Quantum ESPRESSO calculations at the PBE level provide the formation energy and net spin moment per atom listed here for 13 crystals of space group Pmmm.

| crystal | formation energy (eV/atom) | net moment per atom (μB) |
|---|---|---|
| Fe2Co3Au3 | 0.143 | 1.382 |
| MnCo3 | 0.109 | 1.256 |
| Ni7Pd | 0.023 | 0.620 |
| Mn2Fe3Ni7 | −0.041 | 1.605 |
| Fe3Co2Ni7 | −0.079 | 1.338 |
| LiFeNiPt | −0.197 | 1.008 |
| MnCoPt2 | −0.257 | 0.000 |
| MgFeO2 | −1.739 | 0.000 |
| VWMo2O8 | −1.966 | 0.056 |
| V3WO8 | −2.235 | 0.350 |
| NbV2MoO8 | −2.254 | 0.331 |
| Nb2VWO8 | −2.297 | 0.193 |
| TiTa2NbO8 | −2.685 | 0.059 |

With 0.143 eV/atom, Fe2Co3Au3 has the highest formation energy listed, while TiTa2NbO8 has the lowest at −2.685 eV/atom. In most cases, the crystals whose formation energy is higher also have a larger net spin moment per atom. Not every pair follows this. For MnCoPt2, the formation energy is higher than for NbV2MoO8 (−0.257 eV/atom against −2.254 eV/atom), but the net spin moment per atom is smaller (0.000 μB against 0.331 μB). MgFeO2 and Nb2VWO8 also run against the trend. With −1.739 eV/atom against −2.297 eV/atom, MgFeO2 has the higher formation energy, but its net spin moment per atom of 0.000 μB is smaller than the 0.193 μB found for Nb2VWO8. Formation energy averages −2.196 eV/atom among the 6 crystals that contain oxygen and −0.043 eV/atom among the others.